## Computed volume per atom, maximum zone-centre phonon frequency without LO shift and minimum optical phonon frequency of crystals of space group P-6m2

The table lists 13 crystals of space group P-6m2 with their volume per atom, maximum zone-centre phonon frequency without LO shift and minimum optical phonon frequency, calculated with PET-OMat-S in UPET.

| crystal | volume per atom (Å³) | max. phonon at Γ, no LO shift (cm⁻¹) | min. optical phonon at Γ (cm⁻¹) |
|---|---|---|---|
| AgSn2Bi2Sb | 28.117 | 106.9 | -52.01 |
| In2NiCu2Au | 16.491 | 192.6 | -55.42 |
| Pt3Ru3W2 | 14.842 | 229.7 | 78.77 |
| PdIr4Si | 14.464 | 263.9 | -72.93 |
| Co9Mo | 11.376 | 269.2 | 46.57 |
| Mn2CoRhGe2 | 13.328 | 277.1 | 74.87 |
| CaYbMg4 | 26.650 | 311.8 | 56.51 |
| SrAlGe | 25.765 | 346.9 | 62.91 |
| LuTaS2 | 21.043 | 370.6 | -41.72 |
| NaScNi4Si2 | 15.317 | 374.6 | 71.47 |
| ScTaS2 | 20.053 | 392.5 | -58.23 |
| Pd3Si2 | 15.810 | 397.9 | -100.64 |
| Rb2VCS | 24.648 | 472.7 | -38.17 |

The largest volume per atom belongs to AgSn2Bi2Sb, at 28.117 Å³. The smallest belongs to Co9Mo, at 11.376 Å³. The minimum optical phonon frequency does not follow the volume per atom in any clear way here. Of the crystals listed, 3 contain silicon. Their mean volume per atom is 15.197 Å³, compared with 20.231 Å³ for the others.

In the table of phonon frequencies, a negative value stands for an imaginary frequency. An imaginary frequency means that the structure is not stable in this form. Whether every crystal listed here can actually be made is not settled by these calculations, and some are purely hypothetical.